## Calculated shear modulus, longitudinal speed of sound, density and Poisson's ratio for crystals that contain hafnium

The shear modulus, longitudinal speed of sound, density and Poisson's ratio shown for the following 14 crystals that contain hafnium were obtained by calculation, with MACE-MPA-0 as the method and MACE 0.3.16 as the code. Some of these crystals exist only on paper, and calculations of this kind do not show which of them can be made.

| crystal | structure | shear modulus (GPa) | longitudinal speed of sound (km/s) | density (g/cm³) | Poisson's ratio |
|---|---|---|---|---|---|
| Hf2ZnPt | P4mm | 51.2 | 3.8 | 14.13 | 0.34 |
| Hf4AlGaPt2 | Pmmm | 47.9 | 3.9 | 13.63 | 0.35 |
| HfPd | CsCl type | 33.2 | 3.8 | 12.85 | 0.39 |
| ZrHf4N5 | Immm | 127.1 | 6.0 | 12.35 | 0.30 |
| Hf4TiO10 | C2/m | 105.6 | 6.3 | 9.63 | 0.31 |
| Hf3As2S3 | P-62m | 32.8 | 4.0 | 8.06 | 0.33 |
| HfTi3N4 | Pm-3m | 149.3 | 7.7 | 7.69 | 0.26 |
| ZrHfCo2Ni2Si4 | C222 | 90.0 | 6.2 | 7.54 | 0.28 |
| ZrHfTi4N6 | Pm | 137.5 | 7.8 | 7.21 | 0.27 |
| Ba2HfTiO6 | Fm-3m | 96.8 | 6.4 | 7.10 | 0.25 |
| Zr6HfTaSi8 | Pm | 104.5 | 6.6 | 6.82 | 0.23 |
| ZrHfSiN4 | I2_12_12_1 | 71.8 | 6.1 | 6.64 | 0.30 |
| HfTiNb2Si8 | Imm2 | 94.9 | 7.1 | 5.83 | 0.26 |
| Mg2HfSiO6 | Cc | 49.8 | 5.8 | 5.01 | 0.29 |

In most cases, a crystal whose longitudinal speed of sound is higher has a lower Poisson's ratio. Compare Hf4TiO10 with Mg2HfSiO6: the longitudinal speed of sound is 6.3 km/s for Hf4TiO10 and 5.8 km/s for Mg2HfSiO6, so Hf4TiO10 has the higher longitudinal speed of sound. Its Poisson's ratio, however, is higher, 0.31 against 0.29. Of the crystals listed, 5 contain titanium. Their mean longitudinal speed of sound is 7.1 km/s, compared with 5.1 km/s for the others.